Here are the transverse speed of sound, shear modulus, elastic constant C11 and lattice parameter a of 15 crystals of space group P3m1 that contain sulfur. None of these values is taken from experiment: each comes from my own PBEsol calculation in the unnamed plane-wave code.

| crystal | transverse speed of sound (km/s) | shear modulus (GPa) | C11 (GPa) | a (Å) |
|---|---|---|---|---|
| Hg6Te3Se2S | 1.288 | 13.14 | 63.6 | 4.439 |
| Hg4TeSe2S | 1.299 | 13.39 | 67.5 | 4.354 |
| Hg4Te2SeS | 1.305 | 13.45 | 65.2 | 4.427 |
| Hg3TeS2 | 1.320 | 13.55 | 73.8 | 4.298 |
| Hg4Se3S | 1.336 | 14.19 | 72.8 | 4.290 |
| Cd4Te2SeS | 1.595 | 14.30 | 66.8 | 4.402 |
| Cd6SeS5 | 1.835 | 16.87 | 83.3 | 4.152 |
| MgCd3Se2S2 | 1.858 | 16.19 | 77.8 | 4.183 |
| MgCdSeS | 1.975 | 15.84 | 76.5 | 4.170 |
| Zn3Cd3Se2S4 | 2.113 | 22.05 | 92.4 | 4.007 |
| Mg6Se5S | 2.191 | 14.91 | 70.8 | 4.187 |
| Zn4Te2SeS | 2.210 | 26.22 | 94.3 | 4.093 |
| Zn3TeSeS | 2.310 | 27.85 | 100.8 | 4.022 |
| Mg2Zn2TeS3 | 2.341 | 19.92 | 84.0 | 4.000 |
| TaMoCS | 4.005 | 169.92 | 430.5 | 3.047 |

Among these crystals, the transverse speed of sound of TaMoCS is highest, at 4.005 km/s, while that of Hg6Te3Se2S is lowest, at 1.288 km/s. Crystals with a higher transverse speed of sound mostly have a higher shear modulus as well. Not every pair follows this. For Mg6Se5S the transverse speed of sound is 2.191 km/s and for Cd6SeS5 it is 1.835 km/s, so Mg6Se5S has the higher transverse speed of sound, yet the shear modulus of Mg6Se5S, 14.91 GPa, is lower than that of Cd6SeS5, 16.87 GPa.

A calculation of this type does not tell me whether a crystal can be made, and some of those listed exist only on paper.